The densities of 8 crystals of space group P6_3/mmc were obtained from PBE+D3(BJ) calculations run in VASP, and the results are tabulated here. Unlike the other columns, the mean atomic mass followed directly from the chemical formula.

| crystal | density (g/cm³) | mean atomic mass (u) |
|---|---|---|
| GeCl2 | 2.8 | 47.8 |
| Cu | 9.3 | 63.5 |
| AlN | 3.5 | 20.5 |
| Mg | 1.9 | 24.3 |
| Ge | 5.7 | 72.6 |
| HfB4 | 8.2 | 44.3 |
| Fe | 7.9 | 55.8 |
| WTe2 | 10.0 | 146.3 |

The mean atomic mass tended to follow the density. Crystals whose density was higher generally showed a higher mean atomic mass. The tendency did not hold for HfB4 and Ge. HfB4 had a density of 8.2 g/cm³ and a mean atomic mass of 44.3 u, while Ge had 5.7 g/cm³ and 72.6 u, so the higher density came with the lower mean atomic mass. The lower density of Ge came from the room its atoms took up, 21.27 Å³ per atom against 9.03 Å³ for HfB4. This outweighed their higher mass. No crystal in the table had a density above that of WTe2, which was 10.0 g/cm³, or below that of Mg, which was 1.9 g/cm³.